Point defects in crystals that contain scandium: distance to the site's neighbours and change in volume per atom

I ran PBE calculations in VASP for 17 point defects in crystals that contain scandium, and the table collects their distance to the site's neighbours and change in volume per atom.

| crystal | crystal structure | defect | mean distance to neighbours (Å) | change in volume (%) |
|---|---|---|---|---|
| Sc2AlN3 | I4/mmm | 16.7% Se | 2.7527 | 33.91 |
| Sc2GaN3 | Immm | 16.7% Si | 2.7302 | 20.27 |
| ScAl3N4 | Pm-3m | 25% O | 2.1408 | 4.56 |
| YScTa2O8 | P2 | P-doped, cell of 24 atoms | 2.4552 | 3.39 |
| YSc2InN4 | R-3m | 25% C | 2.3771 | 2.85 |
| Sc2MnSe4 | I4_1/amd | Sb-doped, cell of 28 atoms | 2.7369 | 2.60 |
| Sc2GeTe4 | I-4m2 | Pb-doped, cell of 35 atoms | 3.1812 | 2.27 |
| Sc4AlN5 | R-3m | Sn-doped, cell of 40 atoms | 2.2130 | 1.72 |
| ScAlO3 | Pnma | 25% Hf | 2.2538 | 1.04 |
| Sc2Al2InN5 | R-3m | Zn-doped, cell of 40 atoms | 2.2043 | 0.88 |
| LiScBi2O7 | C2 | 4.76% N | 2.2129 | 0.66 |
| YScGa4N6 | Cm | 5.56% C | 2.1933 | 0.60 |
| Sc2AlInN4 | Cm | 25% Hf | 2.2450 | 0.50 |
| ScRuP | P-62m | 16.7% Hf | 2.8215 | 0.08 |
| Sc3InN | P4/mmm | 16.7% O, −0.5% biaxial strain in the (001) plane | 2.2547 | -0.07 |
| ScN | rock salt | 6.25% Ti | 2.1747 | -1.42 |
| ScNiSb | half-Heusler | Si-doped, cell of 24 atoms | 2.5584 | -1.62 |

Of all entries, Sc2AlN3 with 16.7% Se has the largest change in volume per atom, at 33.91 %, and Si-doped ScNiSb has the smallest, at -1.62 %. Between change in volume per atom and distance to the site's neighbours there is no clear pattern in this table.